## Work function and density of states near the Fermi level across films that contain aluminium

Here we have 13 films that contain aluminium, and the table gives their work function and density of states near the Fermi level as we calculate them with PBE in GPAW. We don't relax the structures in these runs. That step uses PBEsol, a different method, and happens first.

| crystal | crystal structure | film | work function (eV) | DOS within 0.2 eV of the Fermi level (states/eV per atom) |
|---|---|---|---|---|
| AlAg(11-20) | WC type | 10.2 Å | 4.03 | 0.28 |
| Al3CuPt(11-20) | P3m1 | 8.4 Å | 4.64 | 0.29 |
| AlPd(110) | CsCl type | 10.8 Å | 4.74 | 0.34 |
| Al2Cu(100) | I4/mcm | 12.0 Å | 4.33 | 0.36 |
| Al2CuAg(110) | P4mm | 6.0 Å | 4.38 | 0.36 |
| Al2CuIr(110) | P4/mmm | 8.4 Å | 4.76 | 0.42 |
| LiAl2Rh(110) | Heusler | 6.4 Å | 4.18 | 0.47 |
| AlNi(110) | – | 8 Å, Al at the surface | 4.73 | 0.51 |
| Al2Ni3Pt(110) | – | 12 Å, Pt at the surface | 5.13 | 0.61 |
| TiAlCuIr(110) | – | 8 Å, Ti at the surface | 4.17 | 0.62 |
| MnAlGe(100) | P4/nmm | 5.8 Å | 4.54 | 0.77 |
| TiAlSi(001) | – | 7 Å, Al at the surface | 4.42 | 0.82 |
| AlFeCo2(110) | Heusler | 4.0 Å | 4.27 | 0.98 |

Of all these crystals, AlAg(11-20) shows the lowest density of states near the Fermi level at 0.28 states/eV per atom, while AlFeCo2(110) reaches 0.98 states/eV per atom, the highest density of states near the Fermi level here. Sorting by density of states near the Fermi level doesn't sort the crystals by work function in any clear way.